Here we collect the maximum shift of a host atom and outward shift of the neighbours of 10 gallium vacancies in crystals that contain nitrogen. Every value was calculated with SevenNet-0, using SevenNet.

```
crystal     crystal structure                                                                                defect  max. shift of a host atom (Å)  mean outward shift of neighbours (Å)
AlGa2PN2                 P3m1                                            Ga vacancy (site 1 of 4), cell of 35 atoms                          0.496                                  0.47
Ga2InN3                P6_3mc                                            Ga vacancy (site 1 of 2), cell of 35 atoms                          0.431                                  0.37
GaInN2                   P3m1  Ga vacancy (site 2 of 2), +2.4% biaxial strain in the (0001) plane, cell of 31 atoms                          0.427                                  0.35
ScGaN2                  P-4m2                                                          Ga vacancy, cell of 31 atoms                          0.391                                  0.39
AlGa4InN6                P3m1                                            Ga vacancy (site 2 of 4), cell of 35 atoms                          0.343                                  0.30
Al2Ga3InN6               P3m1                                            Ga vacancy (site 2 of 3), cell of 35 atoms                          0.311                                  0.27
AlGaIn2N4                 I-4                                                          Ga vacancy, cell of 31 atoms                          0.181                                  0.18
AlGa2N3                  Imm2                                                          Ga vacancy, cell of 29 atoms                          0.132                                  0.12
Al2Ga3N5                   Cm                                            Ga vacancy (site 1 of 3), cell of 29 atoms                          0.126                                  0.11
GaN               zinc blende                                                          Ga vacancy, cell of 31 atoms                          0.126                                  0.13
```

The maximum shift of a host atom and the outward shift of the neighbours mostly go up together in this table: a larger maximum shift of a host atom usually comes with a larger outward shift of the neighbours. The Ga vacancy in Ga2InN3 goes against this: its maximum shift of a host atom is larger than that of the Ga vacancy in ScGaN2 (0.431 Å against 0.391 Å), yet its outward shift of the neighbours is smaller (0.37 Å against 0.39 Å).